## Lattice parameter a and density in crystals of the NiAs type

Calculations with PBE in GPAW gave the lattice parameter a and density of 14 crystals of the NiAs type. The table shows the results. The mean atomic mass comes from the chemical formula, not from the calculations.

| crystal | a (Å) | mean atomic mass (u) | density (g/cm³) |
|---|---|---|---|
| BP | 3.061 | 20.9 | 3.4 |
| BeTe | 3.844 | 68.3 | 5.9 |
| BaS | 4.456 | 84.7 | 4.2 |
| TlSe | 4.188 | 141.7 | 8.3 |
| LiAs | 4.012 | 40.9 | 4.0 |
| GaSe | 3.827 | 74.3 | 5.8 |
| VAs | 3.283 | 62.9 | 6.8 |
| GaS | 3.634 | 50.9 | 4.5 |
| MnS | 3.542 | 43.5 | 4.5 |
| AgAs | 4.111 | 91.4 | 7.4 |
| CoAs | 3.565 | 66.9 | 8.0 |
| RhBi | 4.179 | 155.9 | 11.9 |
| ZrTe | 3.737 | 109.4 | 7.6 |
| InSn | 4.590 | 116.8 | 6.5 |

Crystals with a higher mean atomic mass mostly have a larger lattice parameter a as well. CoAs and LiAs break the pattern. The mean atomic mass is 66.9 u for CoAs and 40.9 u for LiAs. The lattice parameter a is 3.565 Å for CoAs and 4.012 Å for LiAs, so that of CoAs is smaller. Of all crystals here, InSn has the largest lattice parameter a, with 4.590 Å. At the other end is BP, with 3.061 Å.